This table holds calculated values, not measured ones: the mean nearest-neighbour distance, density and density of states near the Fermi level of 14 crystals of two elements, obtained with PBE in GPAW. I did not calculate the mean atomic mass. It comes directly from the chemical formula.

```
crystal   structure  mean nearest-neighbour distance (Å)  mean atomic mass (u)  density (g/cm³)  DOS within 0.2 eV of the Fermi level (states/eV per atom)
BiTe           R-3m                                 3.25                 168.3            8.330                                                       0.67
Mg2Zn           R32                                 2.98                  38.0            3.195                                                       0.32
MgAl2          Cmmm                                 2.92                  26.1            2.368                                                       0.39
Al2Cd        I4/mmm                                 2.89                  55.5            4.879                                                       0.38
LiAl3    Cu3Au type                                 2.85                  22.0            2.231                                                       0.32
TaMo2        I4/mmm                                 2.76                 124.3           12.514                                                       0.43
CuRu2     CdI2 type                                 2.62                  88.6           10.887                                                       1.16
NbMn           R-3m                                 2.59                  73.9            8.230                                                       0.99
ZnNi3    Cu3Au type                                 2.53                  60.4            8.756                                                       1.03
RuSi2        I4/mmm                                 2.51                  52.4            6.529                                                       0.64
Y2C            R-3m                                 2.48                  63.3            4.585                                                       0.91
CdH2       fluorite                                 2.21                  38.1            5.744                                                       0.29
Ge3C             Cm                                 2.16                  57.5            5.437                                                       0.11
Sb2O5        I4/mmm                                 1.92                  46.2            4.082                                                       0.19
```

The mean nearest-neighbour distance and the density of states near the Fermi level do not appear to be related in any clear way here. I find the largest mean nearest-neighbour distance for BiTe, 3.25 Å, and the smallest for Sb2O5, 1.92 Å.